**Films with (001) faces compared by band gap and ionisation energy**

Below are band gap and ionisation energy of 10 films with (001) faces, calculated with WC using GPAW. The crystal structures used here were relaxed with PBEsol first.

| crystal | crystal structure | film | band gap (eV) | ionisation energy (eV) |
|---|---|---|---|---|
| PbSe(001) | – | 9 Å, Pb at the surface | 0.646 | 4.4 |
| Ge2PbSe3(001) | – | 9 Å, Ge at the surface | 0.605 | 5.3 |
| KF(001) | rock salt | 10.6 Å | 5.352 | 6.0 |
| GaCl2(001) | Pnna | 14.2 Å | 3.657 | 6.8 |
| MgS(001) | rock salt | 10.4 Å | 2.954 | 5.6 |
| TiO2(001) | – | 7 Å, O at the surface | 1.436 | 6.3 |
| YNbO4(001) | P2/c | 5.3 Å | 4.101 | 7.3 |
| AgAsO2(001) | C2 | 6.3 Å | 2.234 | 5.2 |
| MnF2(001) | rutile | 6.6 Å | 1.486 | 4.5 |
| SiO2(001) | P4_12_12 | 8.8 Å | 3.731 | 8.1 |

The ionisation energy and the band gap tend to move together: higher ionisation energy, larger band gap. One exception is Ge2PbSe3(001). Its ionisation energy is higher than that of MnF2(001) (5.3 eV vs 4.5 eV), but its band gap is smaller (0.605 eV vs 1.486 eV). The largest band gap belongs to KF(001) (5.352 eV) and the smallest to Ge2PbSe3(001) (0.605 eV).